# Computed band gap and density for crystals of space group Cmc2_1 that contain germanium

For 7 crystals of space group Cmc2_1 that contain germanium, the table gives band gap and density as calculated with r2SCAN in GPAW. Only the formula is needed for the mean atomic mass, so this column is not a calculated result.

```
crystal	band gap (eV)	mean atomic mass (u)	density (g/cm³)
Li2GeS3	2.81	30.45	2.46
Na2GeS3	2.92	35.80	2.38
Ge2N2O	3.41	37.85	4.55
Si3Ge2C	1.08	40.25	3.96
Ag2GeS3	0.90	64.09	4.75
GeSnSe2	0.44	87.32	5.58
Pt4Si3Ge	0.00	117.15	12.55
```

As a rule, a higher density goes with a higher mean atomic mass in this table. Against the trend, the mean atomic mass of Li2GeS3 (30.45 u) is lower than that of Na2GeS3 (35.80 u), even though the density of Li2GeS3 is higher, 2.46 g/cm³ against 2.38 g/cm³.

Why is Na2GeS3 less dense than Li2GeS3 despite its heavier atoms? Its volume per atom is 25.0 Å³, against 20.6 Å³ for Li2GeS3, and since density is mean atomic mass over volume per atom, this larger volume is the reason. On average, the density is 3.20 g/cm³ for the 3 crystals that contain sulfur and 6.66 g/cm³ for the others. Pt4Si3Ge shows the highest density here (12.55 g/cm³), Na2GeS3 the lowest (2.38 g/cm³).